### Computed band gaps of crystals of space group R-3m

This log entry collects the band gaps of 9 crystals of space group R-3m, calculated at the PBE0 level in VASP. For the structures, a prior PBEsol relaxation was used. The column for mean atomic mass is fixed by each formula and was not calculated.

| crystal | band gap (eV) | mean atomic mass (u) |
|---|---|---|
| NaCoO2 | 4.82 | 28.48 |
| GaAlN2 | 4.50 | 31.18 |
| LiScS2 | 3.15 | 29.00 |
| AgAu3O2 | 2.54 | 121.80 |
| NaIF2 | 4.63 | 46.97 |
| AgBiSe2 | 2.22 | 118.70 |
| Pb2TeSe | 1.43 | 155.24 |
| Cs2NaCoF6 | 4.68 | 46.17 |
| Ca3Ta4SnO14 | 2.89 | 53.94 |

Of all entries, NaCoO2 comes out with the largest band gap (4.82 eV) and Pb2TeSe with the smallest band gap (1.43 eV). There is a general tendency for a larger band gap to come with a lower mean atomic mass. Not every pair follows the tendency. The band gap of NaIF2 is larger than that of LiScS2 (4.63 eV versus 3.15 eV), while its mean atomic mass of 46.97 u is higher than the 29.00 u of LiScS2.